The following table contains volumes per atom for 15 crystals of two elements. The values were calculated with VASP 6.6.1 at the SCAN level. Unlike the other values, the mean atomic mass follows from the chemical formula.

```
crystal	structure	volume per atom (Å³)	mean atomic mass (u)
TiB2	P6/mmm	8.50	23.16
TiC	rock salt	10.10	29.94
Ti8C5	R-3m	12.32	34.08
ZrO2	fluorite	10.96	41.07
Nb4N3	I4/mmm	11.81	59.09
AlRh	CsCl type	12.99	64.95
SiGe7	P3m1	22.50	67.06
Mo3Si	Pm-3n	14.53	78.98
HgF2	fluorite	14.22	79.53
SnSe	rock salt	27.02	98.84
CoSb3	Im-3	22.79	106.05
BiTe	rock salt	33.15	168.29
CdPt3	Cu3Au type	15.63	174.41
CeIr3	R-3m	17.08	179.19
Au2Pb	cubic Laves	21.07	200.38
```

The volume per atom is mostly larger where the mean atomic mass is higher. Against this trend, the volume per atom of CeIr3 (17.08 Å³) is smaller than that of SnSe (27.02 Å³), even though the mean atomic mass of CeIr3 (179.19 u) is higher than that of SnSe (98.84 u). The tendency is likewise not followed by CdPt3 and SiGe7. The higher mean atomic mass is found for CdPt3 (174.41 u, compared with 67.06 u for SiGe7), while the volume per atom of CdPt3, 15.63 Å³, is smaller than that of SiGe7, 22.50 Å³.